For each of 17 point defects in crystals that contain tin, the table gives the distance to the site's neighbours and density of states near the Fermi level, computed with PBE using the VASP 6.6.1 code.

```
crystal     crystal structure                                         defect  mean distance to neighbours (Å)  DOS within 0.4 eV of the Fermi level (states/eV per atom)
CoCu2AuSn4               P3m1                                         25% In                             2.71                                                      0.564
Cu3Sn2Bi                P-3m1                                         25% As                             2.72                                                      0.397
Sn                   I4_1/amd                                       12.5% Al                             2.97                                                      0.499
Ti2SnC               P6_3/mmc                                       6.25% Ta                             2.16                                                      0.521
LiPd2Sn               Heusler                     Fe-doped, cell of 32 atoms                             2.71                                                      0.432
Mg3Pd3Sn2                Pmm2                                       12.5% Al                             2.88                                                      0.305
Cu4SnN4                 P-43m                                          25% C                             2.06                                                      0.639
La3Sn              Cu3Au type                     Cd-doped, cell of 32 atoms                             3.61                                                      1.222
Ni2CuSn                  Amm2                     Pb-doped, cell of 32 atoms                             2.73                                                      0.619
Si5Ge3Sn2                 R3m                                         20% Mn                             2.36                                                      0.351
SiSn                     P3m1                      P-doped, cell of 24 atoms                             2.63                                                      0.211
SnO                         –                                   25% F, sheet                             2.41                                                      0.403
Ni3Sn2Sb2                C2/m  25% Si, −1% biaxial strain in the (001) plane                             2.46                                                      0.411
SiGe2Sn3                 P3m1                      N-doped, cell of 24 atoms                             2.27                                                      0.198
LiAg2Sn               Heusler                                         25% Cd                             2.99                                                      0.220
CuAg2Sn                  Pmm2                                         25% Ga                             2.85                                                      0.271
Ge2Sn                   P-3m1                      P-doped, cell of 24 atoms                             2.53                                                      0.146
```

For distance to the site's neighbours, Cd-doped La3Sn sits at the upper end of the table with 3.61 Å and Cu4SnN4 with 25% C at the lower end with 2.06 Å. In this table, the density of states near the Fermi level does not rise or fall in any consistent way with the distance to the site's neighbours.